## Calculated band gaps of crystals that contain nitrogen

The table lists the band gaps of 16 crystals that contain nitrogen, calculated with HSE06 in VASP. Relaxation of the structures was done separately, with PBE. The mean atomic mass needs no calculation beyond the formula.

```
crystal              mean atomic mass (u)  band gap (eV)
InAuIN (I2_12_12_1)                113.17          0.870
Tl3S3N (R3m)                       103.33          0.817
In2SbN (P3m1)                       91.35          0.000
In3AsPN (P3m1)                      77.39          0.000
InN (WC type)                       64.41          0.000
YIn2N3 (Immm)                       60.09          1.178
YGaN2 (P4/mmm)                      46.66          0.000
Ti3Sn3N8 (P-6)                      43.70          2.732
ZrCrN2 (P-6m2)                      42.81          0.000
Al2GaInN4 (Pm)                      36.82          2.571
Ga3AlN4 (P3m1)                      36.52          3.435
Al3In2BN6 (P3m1)                    33.79          1.098
YSc6GaN8 (Pmm2)                     33.78          1.207
Al3Ga3PN5 (P3m1)                    32.59          0.000
NaFeN (P6_3mc)                      30.95          1.064
B2PN (P4/mmm)                       16.65          0.000
```

Sorting by mean atomic mass leaves the band gap without any clear pattern. The 3 crystals that contain phosphorus have a mean band gap of 0.000 eV, the others one of 1.152 eV.